Calculated mean nearest-neighbour distance and work function for films with (111) faces

Below you'll find 11 films with (111) faces with their mean nearest-neighbour distance and work function. These are calculated values. The method was PBEsol, run in Quantum ESPRESSO.

```
crystal      crystal structure                     film  mean nearest-neighbour distance (Å)  work function (eV)
Cr(111)                    bcc                    4.1 Å                               2.1638                4.04
PtSn2(111)                   –  11 Å, Sn at the surface                               2.7544                4.20
W(111)                     bcc                   10.9 Å                               2.6024                4.25
Cr6Co(111)                   –  11 Å, Co at the surface                               2.3474                4.58
LiAu3(111)          Cu3Au type                    6.9 Å                               2.7918                4.74
Cu3Au(111)          Cu3Au type                    6.5 Å                               2.5723                4.98
Pd2Ir3(111)                  –  11 Å, Pd at the surface                               2.6827                5.15
CoSi2(111)            fluorite                    6.1 Å                               2.2734                5.16
Co(111)                    fcc                   12.0 Å                               2.4100                5.20
TiPt3(111)          Cu3Au type                   13.5 Å                               2.6555                5.33
AuPd2(111)                   –   7 Å, Pd at the surface                               2.7802                5.38
```

AuPd2(111) comes out with the largest work function, 5.38 eV. At the other end is Cr(111), with 4.04 eV. There is no clear link between work function and mean nearest-neighbour distance among these crystals.